Calculated values: surface energy, band gap and mean nearest-neighbour distance of films with (11-20) faces

The table below lists surface energy, band gap and mean nearest-neighbour distance for 12 films with (11-20) faces, calculated with PBEsol in the unnamed plane-wave code.

| crystal | crystal structure | film | surface energy (J/m²) | band gap (eV) | mean nearest-neighbour distance (Å) |
|---|---|---|---|---|---|
| Re3N(11-20) | P-6m2 | 8.4 Å | 4.1 | 0.000 | 2.192 |
| Co2NiSi6(11-20) | P-3m1 | 3.8 Å | 1.8 | 0.000 | 2.271 |
| LiFeO2(11-20) | R-3m | 5.6 Å | 1.4 | 0.000 | 1.901 |
| Ta2W2CN3(11-20) | P3m1 | 4.4 Å | 3.3 | 0.000 | 2.078 |
| SiC(11-20) | R3m | 7.7 Å | 2.9 | 0.000 | 1.750 |
| TiB2(11-20) | P6/mmm | 9.1 Å | 4.4 | 0.000 | 1.925 |
| NiS(11-20) | R3m | 9.4 Å | 0.8 | 0.000 | 2.181 |
| TaNb3C4(11-20) | R-3m | 6.3 Å | 3.5 | 0.000 | 2.115 |
| TaNbC2(11-20) | P-6m2 | 5.6 Å | 2.3 | 0.000 | 2.073 |
| Al2SbP(11-20) | R3m | 18.5 Å | 0.6 | 0.298 | 2.434 |
| Si4GeC(11-20) | P3m1 | 3.6 Å | 0.7 | 0.582 | 2.048 |
| CuScO2(11-20) | P6_3/mmc | 6.4 Å | 1.1 | 2.308 | 1.855 |

The surface energy of TiB2(11-20) is the highest in the set (4.4 J/m²), and that of Al2SbP(11-20) is the lowest (0.6 J/m²). Surface energy and band gap run against each other here: a higher surface energy mostly comes with a smaller band gap. Compare CuScO2(11-20) with Al2SbP(11-20): surface energy 1.1 J/m² against 0.6 J/m², so CuScO2(11-20) has the higher surface energy. Its band gap, 2.308 eV, is still larger than the 0.298 eV of Al2SbP(11-20).